This table collects calculated electronic permittivity and minimum direct gap for 8 crystals of two elements, obtained with PBE+D2 as implemented in Quantum ESPRESSO. Before these calculations, all structures had been relaxed with PBEsol. Unlike the other columns, the mean atomic mass follows from the formula alone and was not calculated.

| crystal | electronic relative permittivity | mean atomic mass (u) | minimum direct gap (eV) |
|---|---|---|---|
| SiO2 (rutile) | 3.4 | 20.03 | 5.4 |
| AlN (wurtzite) | 4.5 | 20.49 | 4.2 |
| LiCl (rock salt) | 3.0 | 21.20 | 6.6 |
| CaF2 (fluorite) | 2.3 | 26.02 | 7.7 |
| AlP (wurtzite) | 8.2 | 28.98 | 2.4 |
| ZnS (zinc blende) | 6.0 | 48.72 | 2.2 |
| AlAs (wurtzite) | 9.4 | 50.95 | 1.8 |
| ZnTe (zinc blende) | 8.9 | 96.49 | 1.3 |

Where the electronic permittivity is higher, the minimum direct gap is in most cases smaller. Compared with ZnS, AlP has the higher electronic permittivity (8.2 against 6.0), but its minimum direct gap, 2.4 eV, is larger than the 2.2 eV of ZnS. For minimum direct gap, the extremes are CaF2 with 7.7 eV and ZnTe with 1.3 eV. Down one group of the periodic table, with all else unchanged, the minimum direct gap decreases at every step: AlN 4.2 eV, AlP 2.4 eV, AlAs 1.8 eV.